**Calculated work function and density of states near the Fermi level of films with (100) faces**

For 8 films with (100) faces, the work function and density of states near the Fermi level were calculated with WC. The calculations were run in SIESTA, and the results are collected in the table. The calculations were done on structures that had previously been relaxed with PBE.

```
crystal        crystal structure    film  work function (eV)  DOS within 0.2 eV of the Fermi level (states/eV per atom)
Pt2SiGe(100)                Pmma   5.0 Å                 4.9                                                       0.17
NbGa3(100)                I4/mmm   7.7 Å                 4.3                                                       0.56
MnGeSn(100)               P4/nmm  10.8 Å                 4.3                                                       0.64
TiVSi3Ge(100)                 C2   8.3 Å                 4.2                                                       0.65
Nb2AsP(100)                 Imm2   6.8 Å                 4.4                                                       0.66
TiFeSb4(100)                I422  10.0 Å                 4.6                                                       0.71
TaReSi4(100)                C2/m   4.0 Å                 4.5                                                       0.97
TiNi4W(100)                 C2/m   7.8 Å                 4.4                                                       1.14
```

Of all crystals in the table, TiVSi3Ge(100) has the smallest work function (4.2 eV) and Pt2SiGe(100) the largest (4.9 eV). The work function cannot be told from the density of states near the Fermi level here, since no clear relation between the two is found.